Using the unnamed code with PBE, we calculated the densities of 13 crystals that contain aluminium. Here are the numbers. We list the mean atomic mass for reference. It is taken from the formula rather than computed.

```
crystal,structure,mean atomic mass (u),density (g/cm³)
AlH,NiAs type,13.99,2.42
AlB2N3,P-62m,15.10,2.19
Al3B2N5,Cm,17.26,2.31
ZrAl3B3N,Pm-3m,27.33,3.85
AlSi2,I4/mmm,27.72,3.00
Al2InN3,I-4m2,35.13,4.76
Al2GaP3,P6_3mc,36.10,2.87
Sc3AlP,Pm-3m,38.56,2.79
Zr2AlN3,I4/mmm,41.91,6.23
Zr2Al3N,Cmmm,46.23,4.45
AlIn2N3,P4/mmm,49.77,5.68
AlOs2As2,I4/mmm,111.46,10.85
Ta5AlB2,I4/mcm,119.17,13.58
```

As a rule of thumb for this table, the higher the mean atomic mass, the higher the density, although the trend is not strict. One exception is Sc3AlP compared with ZrAl3B3N: Sc3AlP has the higher mean atomic mass of the two (38.56 u against 27.33 u), yet its density is lower (2.79 g/cm³ against 3.85 g/cm³). The lower density of Sc3AlP comes from the space its atoms take up. Its volume per atom is 22.95 Å³, against 11.79 Å³ for ZrAl3B3N, which more than offsets the heavier atoms.